Below are the elastic constant C33, transverse speed of sound and minimum optical phonon frequency of 12 crystals that contain selenium. All values come from calculations with r2SCAN in VASP 6.6.1.

```
crystal     structure  C33 (GPa)  transverse speed of sound (km/s)  min. optical phonon at Γ (cm⁻¹)
HgSe           P3_221         39                               1.1                            29.02
Cd2SeS           P3m1         88                               1.7                            28.65
HgCdSe2         P-4m2         61                               1.5                            23.87
Cd2TeSe          P3m1         75                               1.6                            30.47
Mg2SeS           P3m1         84                               2.7                            76.48
HgSe         wurtzite         80                               1.3                            18.44
InTlSe2        I4/mcm         80                               1.4                            13.73
Hg4TeSe2S        P3m1         80                               1.3                            15.23
Pb2SeS           R-3m         83                               2.0                            35.66
MgHg2Te2Se       P3m1         68                               1.4                            17.52
Cd2HgSeS2        P3m1         89                               1.6                            22.86
ScTlSe2          R-3m         88                               2.1                            44.94
```

The highest minimum optical phonon frequency in the table belongs to Mg2SeS (76.48 cm⁻¹), the lowest to InTlSe2 (13.73 cm⁻¹). Taken over the whole table, a higher minimum optical phonon frequency is mostly found together with a higher transverse speed of sound. An exception is InTlSe2 against HgSe (P3_221): InTlSe2 has the higher transverse speed of sound of the two (1.4 km/s against 1.1 km/s), yet its minimum optical phonon frequency of 13.73 cm⁻¹ is lower than that of HgSe (P3_221) (29.02 cm⁻¹).